Overview of the calculated band gap and lattice parameter a of crystals of space group R3m

The band gap and lattice parameter a reported here for 10 crystals of space group R3m are calculated values. They were obtained with the unnamed plane-wave code, using r2SCAN+rVV10+SOC.

```
crystal     band gap (eV)  a (Å)
Cd2TeSe             0.374  4.461
Zn4PbSe5            0.581  4.024
ZnPbTeSe            0.861  4.253
Zn4PbTe5            0.414  4.329
GeSb2Te4            0.000  4.227
GeBi2Te4            0.000  4.304
ReTeS               0.000  3.291
TiSi8SnC10          0.000  3.147
MoSe2               0.976  3.308
MoTe2               0.887  3.548
```

A systematic dependence of the lattice parameter a on the band gap cannot be identified from these data. With 4.461 Å, Cd2TeSe has the largest lattice parameter a of all crystals in the table, whereas the lattice parameter a of TiSi8SnC10 is smallest, at 3.147 Å. Among the crystals in the table, 7 contain tellurium. Their mean lattice parameter a is 4.059 Å, while that of the others is 3.493 Å.